## Table of band gaps for crystals that contain chlorine

The table lists the band gaps of 9 crystals that contain chlorine, calculated with LDA in Quantum ESPRESSO 7.5. All calculations were performed on structures relaxed with r2SCAN. Mean atomic masses are given for reference and were obtained from the formulae, not from the calculations.

| crystal | band gap (eV) | mean atomic mass (u) |
|---|---|---|
| Ca3Cu2Cl2O4 (I4/mmm) | 0.00 | 34.7 |
| NaSr2SiCl (P4mm) | 0.00 | 52.4 |
| CsHgCl3 (cubic perovskite) | 0.00 | 88.0 |
| NaAgCl2 (P4/mmm) | 1.03 | 50.4 |
| Cs2PbCl6 (Fm-3m) | 1.23 | 76.2 |
| CsICl2 (R-3m) | 2.05 | 82.7 |
| LaCl3 (P6_3/m) | 3.84 | 61.3 |
| Ca4Cl5F3 (P-43m) | 4.77 | 32.9 |
| SrCl2 (fluorite) | 4.85 | 52.8 |

A clear connection between the band gap and the mean atomic mass is not apparent in these data.

Band gaps from LDA usually fall below the measured values.